**The maximum atomic spin moment and gap between filled and empty levels of point defects in crystals that contain sulfur**

Using r2SCAN+rVV10 in VASP, the maximum atomic spin moment and gap between filled and empty levels were calculated for 10 point defects in crystals that contain sulfur, and these values make up the table below. All calculations were done on structures that had previously been relaxed with r2SCAN.

| crystal | crystal structure | defect | max. spin moment of an atom (μB) | gap between filled and empty levels (eV) |
|---|---|---|---|---|
| ZnS | zinc blende | In-doped, cell of 32 atoms | 0.2 | 0.000 |
| K2MnS2 | Ibam | 25% As | 4.2 | 0.000 |
| TiSn3S8 | R-3m | P-doped, cell of 24 atoms | 0.3 | 0.567 |
| Sb2S3 | – | Sb vacancy (3-fold site), sheet, cell of 29 atoms | 0.2 | 0.510 |
| SiS2 | I-42d | Au-doped, cell of 24 atoms | 0.1 | 0.000 |
| Cr2CdS4 | spinel | Sb-doped, cell of 28 atoms | 3.2 | 0.000 |
| Sn2SeS3 | Imm2 | P-doped, cell of 24 atoms | 0.3 | 0.435 |
| MgS | P6_3mc | As-doped, cell of 48 atoms | 0.3 | 0.000 |
| Ga2TeS2 | I4_1md | 25% As | 0.4 | 0.842 |
| CuCSN | R3m | 25% Co | 1.8 | 1.500 |

The gap between filled and empty levels does not follow the maximum atomic spin moment in any obvious pattern across this set of crystals.